# Change in volume per atom and distance to the site's neighbours of point defects in crystals that contain cadmium

For 15 point defects in crystals that contain cadmium I calculated the change in volume per atom and distance to the site's neighbours with SevenNet-l3i5, using SevenNet, and collected the results below.

```
crystal	crystal structure	defect	change in volume (%)	mean distance to neighbours (Å)
Mg2Zn3CdS6	P3m1	Bi-doped, cell of 36 atoms	2.5	2.747
Cd5TeSe2S2	I-4m2	20% Ga	-2.3	2.646
CdPbTe2	R-3m	Bi-doped, cell of 28 atoms	-0.2	3.194
CdTe	zinc blende	Fe-doped, cell of 32 atoms	-1.2	2.723
Cd5Te4S	R3m	Tl-doped, cell of 30 atoms	1.1	2.870
CdS	zinc blende	W-doped, cell of 32 atoms	-1.5	2.267
Cd2Hg2Te3Se	R3m	Sb-doped, cell of 32 atoms	0.6	2.980
LiCd	WC type	Ga-doped, cell of 36 atoms	-0.5	2.999
Mg3CdO4	P4/mmm	Cl-doped, −1% biaxial strain in the (001) plane, cell of 32 atoms	9.3	2.491
CdCu2SnS4	I-42m	Bi-doped, cell of 32 atoms	1.4	2.651
Cd4TeS3	Amm2	16.7% I	4.9	2.965
HgCdSe2	P-4m2	12.5% Al, +0.5% biaxial strain in the (001) plane	-1.2	2.459
Mg2Zn3CdO6	Cm	16.7% Ga	0.0	1.903
Cd3Hg2Te5	R3m	Zn-doped, cell of 30 atoms	-1.3	2.717
Cd2HgS3	Imm2	In-doped, −0.75% biaxial strain in the (001) plane, cell of 30 atoms	0.0	2.511
```

I don't see any clear relation between distance to the site's neighbours and change in volume per atom in this table. Mean change in volume per atom: 3.9 % for the 3 crystals that contain magnesium, 0.0 % for all others.